### Calculated formation energy and band gap for crystals of space group C222_1

For 11 crystals of space group C222_1 I calculated the formation energy and band gap with PBEsol, using SIESTA. The results are in the table below.

| crystal | formation energy (eV/atom) | band gap (eV) |
|---|---|---|
| AlGaInAs3 | -0.314 | 0.6 |
| LaGaSb2 | -0.705 | 0.0 |
| Ba2Si3Ge | -0.515 | 0.0 |
| La3TaO7 | -3.524 | 3.5 |
| SnPb3C2 | 1.250 | 0.0 |
| Sc3TaO7 | -3.477 | 3.3 |
| LaN3O9 | -0.752 | 0.6 |
| LaSb3O9 | -1.353 | 1.7 |
| Ga2InSb3 | -0.100 | 0.0 |
| Y3TaO7 | -3.615 | 3.4 |
| LaP3O9 | -2.446 | 4.9 |

Crystals with a higher formation energy mostly have a smaller band gap, though not in every case. One exception is AlGaInAs3: its formation energy is higher than that of LaGaSb2 (-0.314 eV/atom against -0.705 eV/atom), yet its band gap is larger (0.6 eV against 0.0 eV). A further case is LaP3O9 compared with Y3TaO7. Its formation energy is higher (-2.446 eV/atom versus -3.615 eV/atom), and still the band gap comes out larger for LaP3O9, at 4.9 eV against 3.4 eV for Y3TaO7. I do not find a consistent direction in the formation energy along Sc3TaO7 -3.477 eV/atom, Y3TaO7 -3.615 eV/atom, La3TaO7 -3.524 eV/atom, even though only one element moves down its group.